## Computed formation energy and band gap across crystals that contain gallium

Calculations with PBE in Quantum ESPRESSO give the formation energy and band gap shown here. The set holds 15 crystals that contain gallium. Unlike the other values, the mean atomic mass is not computed. It is read off the formula.

| crystal | formation energy (eV/atom) | band gap (eV) | mean atomic mass (u) |
|---|---|---|---|
| GaInO3 (R-3c) | -1.571 | 1.2 | 47 |
| Y2Al3GaN6 (Cm) | -1.154 | 2.0 | 34 |
| YScAl2Ga4N8 (I-4m2) | -0.841 | 1.7 | 36 |
| AlGa4N5 (Cm) | -0.635 | 2.0 | 38 |
| Al2GaInSe6 (R3) | -0.597 | 0.0 | 71 |
| Al2GaP3 (P3m1) | -0.566 | 1.6 | 36 |
| Li2GaPTe (P4/mmm) | -0.484 | 0.0 | 48 |
| Ga7As3P4 (R3m) | -0.384 | 0.8 | 60 |
| AlGa7SbP7 (Cm) | -0.371 | 0.3 | 53 |
| GaAgSbCl (R3m) | -0.321 | 0.4 | 84 |
| Ga4SbAs2P (P-42m) | -0.283 | 0.0 | 73 |
| GaP (Pa-3) | -0.260 | 0.2 | 50 |
| Ga4SbAs5 (Cm) | -0.210 | 0.0 | 78 |
| AlGa2As2N (P3m1) | -0.209 | 0.0 | 55 |
| MnGaCo2 (Heusler) | -0.197 | 0.0 | 61 |

Split the table in two. The 4 crystals that contain nitrogen average 1.4 eV in band gap, the others 0.4 eV. Formation energy and band gap tend to move in opposite directions. Where the formation energy is higher, the band gap is mostly smaller. GaAgSbCl goes against this. Its formation energy is higher than that of Al2GaInSe6, -0.321 eV/atom against -0.597 eV/atom. Yet its band gap is larger: 0.4 eV against 0.0 eV.